A table of change in volume per atom, substitution energy, maximum gap near the Fermi level and distance to the site's neighbours for barium-doped crystals

Here we look at 10 barium-doped crystals. Their change in volume per atom, substitution energy, maximum gap near the Fermi level and distance to the site's neighbours, as listed below, are results of calculations with r2SCAN, performed in VASP.

```
crystal,crystal structure,defect,change in volume (%),substitution energy (eV),max. gap near the Fermi level (eV),mean distance to neighbours (Å)
CsCd4As3,P4/mmm,"Ba-doped, cell of 32 atoms",-2.7,-0.4,0.3,4.1254
LaCrO3,R-3c,"Ba-doped, cell of 40 atoms",0.1,3.0,2.3,2.7653
CaWO4,I4_1/a,"Ba-doped, cell of 24 atoms",7.0,0.6,4.6,2.6491
SrTiO3,cubic perovskite,"Ba-doped, cell of 40 atoms",0.8,0.3,2.2,2.8085
SrCaTi2O6,I-42m,"Ba-doped, cell of 40 atoms",1.0,0.5,2.6,2.7951
SrC2,I4/mmm,"Ba-doped, cell of 24 atoms",2.7,0.3,2.0,3.0169
KNbO3,Amm2,"Ba-doped, cell of 30 atoms",-0.5,-2.2,2.1,2.8200
KLaSiS4,P2_1/m,"Ba-doped, cell of 28 atoms",1.2,2.4,2.9,3.1564
CsRbH2,P4/mmm,"Ba-doped, cell of 32 atoms",0.8,0.9,2.8,2.9129
K4ZnAsP,R3m,"Ba-doped, cell of 28 atoms",0.0,-0.2,1.2,3.7288
```

The substitution energy ranges from -2.2 eV for Ba-doped KNbO3 to 3.0 eV for Ba-doped LaCrO3. When we compare substitution energy and maximum gap near the Fermi level, we find that the two tend to rise together: a higher substitution energy mostly goes with a larger maximum gap near the Fermi level. The tendency does not hold for every pair. Compare Ba-doped LaCrO3 and Ba-doped CaWO4: Ba-doped LaCrO3 has the higher substitution energy (3.0 eV against 0.6 eV), while its maximum gap near the Fermi level is smaller (2.3 eV against 4.6 eV).

Each defect is neutral, and its energy is taken relative to the pure elements, with which atoms are exchanged.